Crystals of space group P-4m2: shear modulus, minimum optical phonon frequency, density and Poisson's ratio

The table lists shear modulus, minimum optical phonon frequency, density and Poisson's ratio for 13 crystals of space group P-4m2, calculated with PET-OMat-S+D3(BJ) in UPET 0.3.1.

```
crystal     shear modulus (GPa)  min. optical phonon at Γ (cm⁻¹)  density (g/cm³)  Poisson's ratio
Cd4TeS3                    13.7                             26.4            5.107           0.3815
CuInS2                     24.1                             58.9            4.814           0.3517
ScInN2                     44.4                            155.0            5.188           0.3487
AlInBi2                    16.9                             22.9            6.582           0.3081
Al3CuP2Se2                 36.9                             61.6            3.650           0.3000
AlGaIn2Sb4                 21.2                             35.3            5.296           0.2960
AlInP2                     36.6                             90.1            3.727           0.2933
AlGaIn2As4                 29.8                             46.1            5.081           0.2915
AlInAs2                    30.8                             61.6            4.757           0.2900
InAlN2                     79.5                            204.1            5.489           0.2872
InBN2                     109.1                            242.8            6.374           0.2764
ZrTiCo2Sb2                 82.2                            108.8            7.981           0.2641
ZrTiCo2As2                 93.0                            147.4            7.451           0.2573
```

On the whole, the Poisson's ratio is lower where the shear modulus is higher. The trend does not hold for ScInN2 and AlGaIn2As4. ScInN2 has the higher shear modulus, 44.4 GPa against 29.8 GPa, but its Poisson's ratio is higher, 0.3487 against 0.2915. The tendency fails for CuInS2 and AlInBi2 too: although the shear modulus of CuInS2 (24.1 GPa) is higher than that of AlInBi2 (16.9 GPa), its Poisson's ratio (0.3517) is higher than that of AlInBi2 (0.3081). The Poisson's ratio is highest for Cd4TeS3 (0.3815) and lowest for ZrTiCo2As2 (0.2573).